## Electron affinity, band gap and ionisation energy for films that contain oxygen

The table below lists the electron affinity, band gap and ionisation energy of 10 films that contain oxygen, calculated at the r2SCAN+rVV10 level with VASP 6.6.1. The geometries used here are those obtained from an earlier relaxation with PBEsol.

```
crystal         crystal structure    film  electron affinity (eV)  band gap (eV)  ionisation energy (eV)
YCuO2(11-20)                 R-3m   7.0 Å                     1.7          2.403                   4.111
Na2LiN3O6(010)               Imm2   5.1 Å                     2.5          2.771                   5.304
Li2AlGaO4(010)               C2/m   4.3 Å                     3.1          2.501                   5.602
RbSO2F(001)                P2_1/m  13.6 Å                     2.1          4.467                   6.561
GaBiO3(11-20)                 R3c   8.3 Å                     4.0          2.638                   6.679
HfO2(001)                  P2_1/c  10.3 Å                     3.2          4.231                   7.438
LuNbO4(001)                  P2/c   5.2 Å                     3.2          4.420                   7.628
Cd2As2O7(110)                C2/m   5.5 Å                     5.2          2.645                   7.840
HfTiO4(100)                    C2   9.7 Å                     4.5          3.505                   8.012
SiGeO4(010)                  Cmmm   6.1 Å                     5.3          3.101                   8.377
```

The largest electron affinity belongs to SiGeO4(010) (5.3 eV) and the smallest to YCuO2(11-20) (1.7 eV). A higher ionisation energy tends to go with a larger electron affinity, although not in every case. LuNbO4(001) and GaBiO3(11-20) are an exception: the ionisation energy of LuNbO4(001) is higher (7.628 eV against 6.679 eV), but its electron affinity of 3.2 eV is smaller than that of GaBiO3(11-20) (4.0 eV). The ionisation energy hardly differs between RbSO2F(001) and GaBiO3(11-20) (6.561 eV, 6.679 eV), whereas the electron affinity does (2.1 eV, 4.0 eV).